Calculated linear thermal expansion coefficient at 300 K, elastic constant C33 and Debye temperature for crystals that contain calcium

The table lists linear thermal expansion coefficient at 300 K, elastic constant C33 and Debye temperature for 10 crystals that contain calcium, calculated with PET-OMAD-S in UPET 0.3.1.

```json
[
  {"crystal": "CaZn5 (P6/mmm)", "linear thermal expansion at 300 K (×10⁻⁶/K)": 23, "C33 (GPa)": 148.82, "elastic Debye temperature (K)": 332.9},
  {"crystal": "Sr2CaBi2 (P-3m1)", "linear thermal expansion at 300 K (×10⁻⁶/K)": 14, "C33 (GPa)": 38.56, "elastic Debye temperature (K)": 150.0},
  {"crystal": "Ca2ZnN2 (I4/mmm)", "linear thermal expansion at 300 K (×10⁻⁶/K)": 10, "C33 (GPa)": 223.06, "elastic Debye temperature (K)": 451.7},
  {"crystal": "CaCo2Ge2 (I4/mmm)", "linear thermal expansion at 300 K (×10⁻⁶/K)": 11, "C33 (GPa)": 156.62, "elastic Debye temperature (K)": 412.9},
  {"crystal": "CaIrSi3 (I4mm)", "linear thermal expansion at 300 K (×10⁻⁶/K)": 13, "C33 (GPa)": 190.84, "elastic Debye temperature (K)": 313.9},
  {"crystal": "Ca2PBr (R-3m)", "linear thermal expansion at 300 K (×10⁻⁶/K)": 23, "C33 (GPa)": 57.20, "elastic Debye temperature (K)": 307.0},
  {"crystal": "CaRh2Ge2 (I4/mmm)", "linear thermal expansion at 300 K (×10⁻⁶/K)": 11, "C33 (GPa)": 161.32, "elastic Debye temperature (K)": 340.7},
  {"crystal": "CaRu2As2 (I4/mmm)", "linear thermal expansion at 300 K (×10⁻⁶/K)": 13, "C33 (GPa)": 135.35, "elastic Debye temperature (K)": 349.5},
  {"crystal": "CaRh2Si2 (I4/mmm)", "linear thermal expansion at 300 K (×10⁻⁶/K)": 9, "C33 (GPa)": 182.92, "elastic Debye temperature (K)": 446.0},
  {"crystal": "CaRu2Ge2 (I4/mmm)", "linear thermal expansion at 300 K (×10⁻⁶/K)": 11, "C33 (GPa)": 151.68, "elastic Debye temperature (K)": 338.6}
]
```

As the linear thermal expansion coefficient at 300 K rises, the Debye temperature mostly falls. The trend does not hold for CaRu2As2 and CaRu2Ge2. CaRu2As2 has the larger linear thermal expansion coefficient at 300 K, 13 ×10⁻⁶/K against 11 ×10⁻⁶/K, but its Debye temperature is higher, 349.5 K against 338.6 K. The Debye temperature ranges from 150.0 K for Sr2CaBi2 to 451.7 K for Ca2ZnN2.